### Crystals of space group R3: maximum zone-centre phonon frequency without LO shift and refractive index

Below are the maximum zone-centre phonon frequency without LO shift and refractive index of 13 crystals of space group R3. The calculations used PBEsol as implemented in VASP 6.6.1.

```
crystal     max. phonon at Γ, no LO shift (cm⁻¹)  long-wavelength refractive index
YAl3O6                                       743                               1.9
Mg2TiSiO6                                    719                               2.0
Lu2MgHfO6                                    668                               2.0
Y3AlO6                                       642                               2.1
AlGa2InO6                                    662                               2.1
Mg2TiGeO6                                    694                               2.1
Mg2TiSnO6                                    670                               2.1
AlGaIn2O6                                    652                               2.1
HfZn2SnO6                                    720                               2.2
Sc2GaInO6                                    633                               2.2
Si3Ge3N8                                     902                               2.3
Hf3Ge3N8                                     831                               2.6
ScAl2InSe6                                   307                               3.3
```

No clear trend links the refractive index to the maximum zone-centre phonon frequency without LO shift across these crystals. The maximum zone-centre phonon frequency without LO shift ranges from 307 cm⁻¹ for ScAl2InSe6 to 902 cm⁻¹ for Si3Ge3N8.

Calculations of this kind do not show whether all of these crystals can be made. Some of them exist only on paper.